The following table gives calculated maximum shift of a host atom and outward shift of the neighbours for 7 point defects in crystals that contain zirconium. The calculations used PBE and were carried out with VASP 6.6.1.

\begin{tabular}{lrrrr}
\hline
crystal & crystal structure & defect & max. shift of a host atom (Å) & mean outward shift of neighbours (Å) \\
\hline
Zr2HfN3 & P-3m1 & N vacancy (site 3 of 3), cell of 35 atoms & 0.07 & 0.07 \\
ZrHfN2 & I4\_1/amd & Zr-on-Hf antisite, cell of 32 atoms & 0.04 & 0.04 \\
ZrHf2CN2 & Imm2 & N-on-C antisite, cell of 30 atoms & 0.02 & 0.02 \\
Li2ZrRh4Bi & R-3m & Li-on-Rh antisite (14-fold site), cell of 32 atoms & 0.08 & 0.01 \\
Zr4CuHg & P4/mmm & Cu-on-Hg antisite, cell of 24 atoms & 0.07 & -0.04 \\
ZrCd2O4 & spinel & O vacancy, cell of 27 atoms & 0.24 & -0.10 \\
ZrNbF6 & Fm-3m & F vacancy, cell of 31 atoms & 0.66 & -0.58 \\
\hline
\end{tabular}

Of the crystals listed, the F vacancy in ZrNbF6 has the largest maximum shift of a host atom (0.66 Å) and the N-on-C antisite in ZrHf2CN2 the smallest (0.02 Å). Across the table, the maximum shift of a host atom mostly falls as the outward shift of the neighbours rises, though not in every case. The tendency does not hold for the N vacancy in Zr2HfN3 and the N-on-C antisite in ZrHf2CN2. Although the outward shift of the neighbours of the N vacancy in Zr2HfN3 is larger (0.07 Å compared with 0.02 Å), its maximum shift of a host atom, 0.07 Å, is larger than that of the N-on-C antisite in ZrHf2CN2, 0.02 Å. Separating the 3 crystals that contain hafnium from the others gives mean values of the maximum shift of a host atom of 0.04 Å and 0.26 Å, respectively.